## Computed mean nearest-neighbour distance, formation energy and band gap for crystals of space group Pm that contain oxygen

The following table gives calculated mean nearest-neighbour distance, formation energy and band gap for 18 crystals of space group Pm that contain oxygen. The calculations used rev-vdW-DF2 and were carried out in VASP 6.6.1.

```
crystal	mean nearest-neighbour distance (Å)	formation energy (eV/atom)	band gap (eV)
SnPb3O4	2.22	-1.2948	1.6
WSiP2O8	1.66	-1.8960	1.0
WMoO6	1.79	-2.1485	1.4
Au2C2SN2O	1.46	0.0959	1.6
CdSnO2	2.14	-1.1451	0.5
Mg2CdSn5O8	2.12	-1.6466	0.3
CdSn5O6	2.19	-1.3535	0.0
Cu2C2SN2O	1.42	-0.0672	1.9
Sn4Te2Se3O3	2.40	-0.6188	0.0
Li2C2SN2O	1.45	-0.7526	4.0
WMoCl4O4	1.98	-1.6768	1.9
MgGeO2	1.91	-1.9217	2.0
WSiSb2O8	1.77	-1.9617	2.0
Mg2ZnGe3O6	1.94	-1.6974	1.2
WSiAs2O8	1.74	-1.8222	2.1
Ge3SnO4	1.96	-1.3024	1.0
Ag2C2SN2O	1.48	-0.0037	2.0
Sn4Te2Se3SO2	2.44	-0.5021	0.0
```

Do not expect a simple group trend in Cu2C2SN2O 1.9 eV, Ag2C2SN2O 2.0 eV, Au2C2SN2O 1.6 eV. The band gap does not move consistently in one direction as the element changes. The table shows an inverse tendency between mean nearest-neighbour distance and band gap. A larger mean nearest-neighbour distance mostly comes with a smaller band gap. A counterexample: WMoCl4O4 (mean nearest-neighbour distance 1.98 Å, band gap 1.9 eV) and WSiP2O8 (mean nearest-neighbour distance 1.66 Å, band gap 1.0 eV). The mean nearest-neighbour distance of WMoCl4O4 is larger, yet its band gap is larger. MgGeO2 and Au2C2SN2O are a further exception. The mean nearest-neighbour distance is larger for MgGeO2 (1.91 Å) than for Au2C2SN2O (1.46 Å), but the band gap does not follow, since 2.0 eV for MgGeO2 is larger than 1.6 eV for Au2C2SN2O. The 7 crystals that contain tin have a mean band gap of 0.5 eV. The others average 1.9 eV.